Crystals of space group F-43m: lattice parameter a, bulk modulus and shear modulus

The table gives calculated values for 20 crystals of space group F-43m. It shows the lattice parameter a, bulk modulus and shear modulus. We used EAM in LAMMPS for all of them.

```
crystal,a (Å),bulk modulus (GPa),shear modulus (GPa)
AlCu2Mo,6.11,102.98,21
ZrAg5,7.59,106.80,37
TiCu4Ag,6.93,113.57,47
TiTaAlMo,6.54,134.88,41
AlCuWMo,6.31,137.26,45
AlNiWMo,6.28,144.16,43
AlNiCuPt,5.88,150.78,31
TiCu4W,6.82,153.96,66
CoNi2Mo,5.85,154.26,36
TiPd5,7.27,162.56,44
TiTaNi4,6.73,164.97,70
TiAlPt4,7.32,165.77,38
TiCu4Pt,6.74,165.85,67
TiCoPtMo,6.22,167.08,41
ZrPd5,7.35,184.69,47
TiNiWMo,6.25,189.80,75
FeNi2Pt,5.70,200.56,53
TiPt4Mo,7.28,201.77,56
TaAlWMo,6.47,205.71,68
TaNiWMo,6.26,216.84,84
```

Of all the crystals, TaNiWMo has the highest shear modulus (84 GPa). AlCu2Mo has the lowest shear modulus (21 GPa). In most cases, a higher bulk modulus goes with a higher shear modulus. There may be exceptions. Compare TiAlPt4 with TiCu4Ag. The bulk modulus is higher for TiAlPt4 (165.77 GPa) than for TiCu4Ag (113.57 GPa). But the shear modulus of TiAlPt4 (38 GPa) is lower than that of TiCu4Ag (47 GPa). TiCoPtMo and TiCu4W are also an exception. TiCoPtMo has the higher bulk modulus (167.08 GPa against 153.96 GPa), but its shear modulus is lower (41 GPa against 66 GPa). 4 crystals in the table contain tantalum. Their mean shear modulus is 66 GPa. The other crystals have a mean shear modulus of 47 GPa. For bulk modulus, TiAlPt4 and TiCu4Pt are almost equal (165.77 GPa and 165.85 GPa). For shear modulus, they are clearly apart (38 GPa and 67 GPa).